# Crystals of space group R3 and their calculated effective hole mass, density and volume per atom

For 11 crystals of space group R3, I computed the effective hole mass, density and volume per atom with GPAW 26.7.0 at the PBEsol level, and the results are collected in the following table. Unlike the other columns, the mean atomic mass was not calculated but derived from the formula of each crystal.

```
crystal    hole mass (mₑ)  density (g/cm³)  volume per atom (Å³)  mean atomic mass (u)
AlIn2N3             0.297             6.06                  13.6                 49.77
Zn3TeS2             0.324             4.91                  21.9                 64.64
CaTiSb2S6           0.540             3.80                  22.9                 52.38
AlGaIn2S6           0.633             4.37                  19.7                 51.87
Na2TaNbS6           0.781             3.84                  22.1                 51.22
ScAl2BiO6           1.492             6.42                  10.4                 40.39
Al3BiO6             1.675             6.36                  10.1                 38.59
MgZnSi2O6           2.184             4.47                   9.0                 24.18
MgTiIn2S6           2.216             4.04                  20.3                 49.42
Na2VBiO6            3.808             5.67                  11.8                 40.19
MgTi2GeO6           5.048             4.41                  10.9                 28.87
```

Crystals with a larger effective hole mass mostly have a lower mean atomic mass. The tendency does not hold for CaTiSb2S6 and AlIn2N3. The effective hole mass is 0.540 mₑ for CaTiSb2S6 and 0.297 mₑ for AlIn2N3, so it is larger for CaTiSb2S6, whereas the mean atomic mass of CaTiSb2S6 (52.38 u) is higher than that of AlIn2N3 (49.77 u). At 5.048 mₑ, the effective hole mass of MgTi2GeO6 is the largest in the set. The smallest effective hole mass belongs to AlIn2N3, with 0.297 mₑ.